Listed in the table are the net spin moments per atom of 11 crystals that contain oxygen, computed with PBE+U using the VASP 6.6.1 code. The mean atomic mass, by contrast, is not a result of the calculations. It can be found from the formula.

| crystal | structure | net moment per atom (μB) | mean atomic mass (u) |
|---|---|---|---|
| Ba2NiB2O6 | C2/m | 0.000 | 41.00 |
| V2Ga2O7 | Fd-3m | 0.000 | 32.12 |
| Ba2CoO3F | Cmme | 0.000 | 57.23 |
| RbNaMnO3 | Cmcm | 0.000 | 35.23 |
| Sr5MgV3O12 | P31m | 0.143 | 38.44 |
| Ca3VCuO6 | C2/c | 0.182 | 30.07 |
| V3Mn3Tl4O12 | F222 | 0.312 | 60.32 |
| Ba3MnOs2O9 | P3m1 | 0.333 | 66.09 |
| Ba2CrO3F | P4/nmm | 0.429 | 56.24 |
| FeCuSiO4 | Pnma | 0.429 | 30.21 |
| V2ZnO4 | I4_1/a | 0.571 | 33.04 |

In this table the mean atomic mass and the net spin moment per atom show no clear relation to each other. In mean atomic mass, Ba2CoO3F and Ba2CrO3F hardly differ (57.23 u and 56.24 u). In net spin moment per atom, on the other hand, they are clearly different (0.000 μB and 0.429 μB).